For 17 crystals of space group P4/mmm, the density of states near the Fermi level, mean nearest-neighbour distance and density given below were calculated with PBE using VASP 6.6.1. Only the mean atomic mass is taken from the formula. The other values are calculated.

\begin{tabular}{lrrrr}
\hline
crystal & DOS within 0.2 eV of the Fermi level (states/eV per atom) & mean nearest-neighbour distance (Å) & density (g/cm³) & mean atomic mass (u) \\
\hline
Cs2TlAuI6 & 0.344 & 3.19 & 5.211 & 142.9 \\
Sc2AlGaSb4 & 0.511 & 2.90 & 5.491 & 84.2 \\
TiTaMo6 & 0.584 & 2.75 & 10.411 & 100.6 \\
Zn2SnPCl3 & 0.167 & 2.66 & 4.070 & 55.3 \\
NaLiAl2Se4 & 0.357 & 2.63 & 4.215 & 50.0 \\
Al2CuRu & 0.306 & 2.59 & 6.737 & 54.6 \\
Fe2Ni5Pt3 & 1.126 & 2.51 & 12.983 & 99.0 \\
Fe2Co3Ni5 & 1.357 & 2.45 & 8.552 & 58.2 \\
SnPbSeO2 & 0.119 & 2.39 & 7.664 & 87.4 \\
In2CN & 0.479 & 2.38 & 7.827 & 63.9 \\
Sr2NbBiO6 & 0.128 & 2.24 & 6.113 & 57.3 \\
BaSrNb2O6 & 0.255 & 2.21 & 6.126 & 50.7 \\
SrFeCO2 & 0.354 & 2.08 & 5.196 & 37.5 \\
Ca2FeSbO6 & 0.300 & 2.08 & 4.768 & 35.4 \\
ScAlIn2O6 & 0.388 & 2.05 & 5.557 & 39.8 \\
Ca2VCoO6 & 0.429 & 2.01 & 4.409 & 28.6 \\
Y2NiSiO6 & 0.143 & 1.95 & 5.783 & 36.1 \\
\hline
\end{tabular}

Comparing any two crystals, the one with the higher mean atomic mass usually has the larger mean nearest-neighbour distance too. For SnPbSeO2 and Zn2SnPCl3, the mean atomic mass is 87.4 u and 55.3 u, and the mean nearest-neighbour distance is 2.39 Å and 2.66 Å. Here the crystal with the higher mean atomic mass has the smaller mean nearest-neighbour distance, against the tendency. The largest mean nearest-neighbour distance belongs to Cs2TlAuI6, at 3.19 Å. The smallest belongs to Y2NiSiO6, at 1.95 Å. Whether every crystal listed here can actually be made is not settled by these calculations, and some are purely hypothetical.